### Computed formation energies in crystals of space group P3m1

Below are 9 crystals of space group P3m1. Their formation energies come from PBE+D3(BJ) calculations run in GPAW. The column for mean atomic mass is taken from the formula alone.

| crystal | mean atomic mass (u) | formation energy (eV/atom) |
|---|---|---|
| Bi4Sb2Te5Se | 149.7 | -0.184 |
| TiPt2Te5Se | 128.3 | -0.522 |
| TaReTeS3 | 98.5 | -0.538 |
| W3SnSe5S3 | 96.8 | -0.492 |
| MoSnTeSe3 | 96.5 | -0.291 |
| Cd2AsBr | 94.9 | -0.214 |
| NbSn3Se6S2 | 82.2 | -0.497 |
| Cd2PCl | 72.8 | -0.348 |
| Ge3SnSeS7 | 53.3 | -0.369 |

- The formation energy ranges from -0.538 eV/atom for TaReTeS3 up to -0.184 eV/atom for Bi4Sb2Te5Se.
- Knowing the formation energy of a crystal in this set says little about its mean atomic mass.
- Taking only the 4 crystals that contain sulfur, the mean formation energy comes to -0.474 eV/atom, against -0.312 eV/atom for the remaining ones.